For 15 films that contain titanium we calculated the mean nearest-neighbour distance and surface energy with PET-OMAD-S, using UPET, and the results are collected in the table below.

```
crystal          crystal structure    film  mean nearest-neighbour distance (Å)  surface energy (J/m²)
TiSnSe4(110)                  Imma   5.2 Å                                 2.47                   0.29
TiAl4Cu(100)                P4/nmm   8.1 Å                                 2.51                   0.72
TiO2(010)                     Pbca  13.8 Å                                 1.86                   1.01
TiNbSi2Ge2(110)               F222   4.2 Å                                 2.56                   1.47
Ti2Sn(11-20)              P6_3/mmc   7.0 Å                                 2.76                   1.49
TiVC2(110)                  P4/mmm   4.2 Å                                 2.01                   1.75
TiAg(100)                   P4/nmm   5.7 Å                                 2.71                   1.84
TiPt(100)                     Pmma   6.9 Å                                 2.66                   2.02
HfTiSi2(11-20)                R-3m   3.8 Å                                 2.48                   2.02
TiTa3(110)                   Fm-3m   9.3 Å                                 2.75                   2.32
TiNbSi4(110)                  F222   8.4 Å                                 2.49                   2.53
TiB(001)                      Pnma   6.8 Å                                 2.00                   3.11
TiW7(010)                     Cmmm   6.7 Å                                 2.69                   3.31
Hf2TiC3(10-10)               P-3m1  11.1 Å                                 2.14                   3.80
TiB2(11-20)                 P6/mmm  10.6 Å                                 1.93                   4.03
```

The surface energy does not follow the mean nearest-neighbour distance in any evident way here. A similar mean nearest-neighbour distance, 2.51 Å for TiAl4Cu(100) and 2.49 Å for TiNbSi4(110), does not mean a similar surface energy here: the values are 0.72 J/m² and 2.53 J/m². At one end of the range sits TiB2(11-20), whose surface energy is 4.03 J/m², and at the other end sits TiSnSe4(110), with 0.29 J/m².